### Crystals that contain arsenic: calculated effective electron mass and minimum direct gap

The effective electron mass and minimum direct gap shown in the table for 11 crystals that contain arsenic are not measured but computed, using r2SCAN+D3(BJ) as implemented in VASP. Before these calculations, the crystal structures had been relaxed with a different method, namely r2SCAN.

| crystal | electron mass (mₑ) | minimum direct gap (eV) |
|---|---|---|
| In3As2P (Pmm2) | 0.03 | 0.4 |
| AlGaIn4As6 (Cm) | 0.03 | 0.5 |
| Ga3In2As4P (R3m) | 0.04 | 0.4 |
| Al2Ga2InAs5 (Cm) | 0.08 | 1.3 |
| MgSnAsP (I2_12_12_1) | 0.13 | 1.4 |
| Al5Sb3As2 (R3m) | 0.13 | 0.8 |
| Al4Ga2Sb5As (Cm) | 0.20 | 0.8 |
| Al5As4P (R3m) | 0.32 | 2.6 |
| MgSiAsP (I2_12_12_1) | 0.34 | 1.6 |
| CdAg2HgAs2S6 (P1) | 0.52 | 1.7 |
| ZnAg2HgAs2S6 (P1) | 0.57 | 1.9 |

Grouping the table in two, the 4 crystals that contain indium reach a mean minimum direct gap of 0.7 eV, and the other crystals one of 1.5 eV. If we order the crystals by effective electron mass, we see that those with a larger effective electron mass mostly also have a larger minimum direct gap, though not in every case. A counterexample is provided by CdAg2HgAs2S6, whose effective electron mass of 0.52 mₑ is larger than the 0.32 mₑ of Al5As4P, while its minimum direct gap (1.7 eV) is nevertheless smaller than the 2.6 eV of Al5As4P.